# Density and formation energy of crystals of space group P-3m1 that contain nitrogen

Below are 13 crystals of space group P-3m1 that contain nitrogen with their density and formation energy. We computed them with PBEsol, using Quantum ESPRESSO.

| crystal | density (g/cm³) | formation energy (eV/atom) |
|---|---|---|
| Sc5TiN6 | 4.59 | −2.087 |
| YSc5N6 | 4.73 | −2.038 |
| Sc5FeN6 | 4.86 | −1.743 |
| Ti2NbN3 | 6.58 | −1.716 |
| Sc5NiN6 | 4.83 | −1.645 |
| Ti7CrN8 | 5.49 | −1.578 |
| Hf2MoN3 | 12.61 | −1.406 |
| ZrHf2C2N | 11.07 | −1.358 |
| TiV2MoN4 | 6.98 | −1.250 |
| Zr3HfW2N6 | 11.12 | −1.144 |
| ScGaN2 | 5.75 | −1.119 |
| NbMo2N3 | 9.02 | −0.831 |
| Mn9Cu3CN2 | 7.63 | −0.096 |

The formation energy is highest for Mn9Cu3CN2, with −0.096 eV/atom, and lowest for Sc5TiN6, with −2.087 eV/atom. The formation energy and the density mostly go together: a higher formation energy usually means a higher density.

ScGaN2 and Hf2MoN3 break the trend. With −1.119 eV/atom, the formation energy of ScGaN2 is higher than the −1.406 eV/atom of Hf2MoN3. The density of ScGaN2 is lower, though: 5.75 g/cm³ against 12.61 g/cm³. For the 5 crystals that contain scandium, the formation energy averages −1.726 eV/atom. The remaining crystals average −1.172 eV/atom.